### Table of films that contain iridium with mean nearest-neighbour distance, maximum atomic spin moment and density of states near the Fermi level

The mean nearest-neighbour distance, maximum atomic spin moment and density of states near the Fermi level of 8 films that contain iridium are given below. Each value is a calculated result. The calculations used PBE in Quantum ESPRESSO.

| crystal | crystal structure | film | mean nearest-neighbour distance (Å) | max. spin moment of an atom (μB) | DOS within 0.2 eV of the Fermi level (states/eV per atom) |
|---|---|---|---|---|---|
| MnIrSi(010) | Pnma | 7.7 Å | 2.4377 | 3.6 | 0.592 |
| Co2NiIr(100) | P2_1/m | 15.4 Å | 2.4607 | 2.0 | 1.252 |
| Nb2Co3Ir3(111) | – | 9 Å, Co at the surface | 2.5631 | 1.4 | 1.087 |
| Ni2AuIr(110) | Pmmm | 6.5 Å | 2.5586 | 0.8 | 1.509 |
| Co3Ir2Si5(110) | – | 10 Å, Ir at the surface | 2.4108 | 0.6 | 0.483 |
| NiPdIr(0001) | – | 13 Å, Pd at the surface | 2.5927 | 0.5 | 1.467 |
| NiIr2(0001) | – | 13 Å, Ir at the surface | 2.5775 | 0.5 | 1.435 |
| Zr2Ir3Ru3(111) | – | 9 Å, Ru at the surface | 2.7325 | 0.0 | 1.230 |

The largest maximum atomic spin moment belongs to MnIrSi(010), with 3.6 μB. The smallest belongs to Zr2Ir3Ru3(111), with 0.0 μB. The mean nearest-neighbour distance mostly falls as the maximum atomic spin moment grows. A few crystals may break this pattern. An exception: Co2NiIr(100) has a maximum atomic spin moment of 2.0 μB, above the 0.6 μB of Co3Ir2Si5(110). Its mean nearest-neighbour distance, 2.4607 Å, is larger than the 2.4108 Å of Co3Ir2Si5(110).